Crystals of three elements and their calculated density, formation energy and mean nearest-neighbour distance

The table lists the density, formation energy and mean nearest-neighbour distance of 11 crystals of three elements, calculated with LDA in SIESTA.

```
crystal           structure  density (g/cm³)  formation energy (eV/atom)  mean nearest-neighbour distance (Å)
Hf2NO                  R-3m           14.381                     -2.5542                                2.212
Ag3Au3Sn2                Pm           13.300                     -0.0835                                2.878
Ta2SiGe                Pmmm           12.283                     -0.1838                                2.589
MoTeSe                  R3m            7.635                     -0.4464                                2.594
TiMo3Se8               Pmm2            6.833                     -0.7857                                2.521
CdTiO3     cubic perovskite            6.275                     -2.5188                                2.060
CrWO6                  P4cc            5.829                     -2.1586                                1.727
CdSnAs2               I-42d            5.741                     -0.0692                                2.613
AlGa3O6                  Cm            5.532                     -2.5037                                1.845
CdSO4                  Cmcm            4.931                     -1.5920                                1.614
ZnCd3S4                  Cm            4.854                     -0.7402                                2.406
```

A larger mean nearest-neighbour distance is, for the most part, accompanied by a higher formation energy. The tendency does not hold for Hf2NO and CdSO4. Although Hf2NO has a larger mean nearest-neighbour distance (2.212 Å, against 1.614 Å for CdSO4), its formation energy of -2.5542 eV/atom is lower than the -1.5920 eV/atom of CdSO4. Among the crystals listed, Ag3Au3Sn2 has the largest mean nearest-neighbour distance (2.878 Å) and CdSO4 the smallest (1.614 Å).